The band gaps of 12 crystals with the zinc-blende structure were calculated with SIESTA at the WC level and are collected in the table. The crystal structures had been relaxed beforehand with PBEsol. The mean atomic mass column is derived from the formula and is not a result of the runs.

```
crystal  band gap (eV)  mean atomic mass (u)
SiC                1.3                 20.05
AlP                1.4                 28.98
GaN                1.8                 41.87
GaP                1.5                 50.35
SiGe               0.5                 50.36
AlAs               1.4                 50.95
SnC                1.1                 65.36
CdS                1.2                 72.23
InP                0.7                 72.90
InAs               0.0                 94.87
TaC                0.0                 96.48
HgSe               0.0                139.78
```

- The series AlP 1.4 eV, GaP 1.5 eV, InP 0.7 eV changes one element down a group, but the band gap neither rises nor falls throughout.
- On the whole, the mean atomic mass is lower where the band gap is larger.
- Not every pair fits. GaP has a band gap of 1.5 eV and SiC one of 1.3 eV, yet the mean atomic mass of GaP (50.35 u) is higher than that of SiC (20.05 u).
- CdS and SiGe are a further exception: CdS has the larger band gap (1.2 eV against 0.5 eV), yet its mean atomic mass is higher (72.23 u against 50.36 u).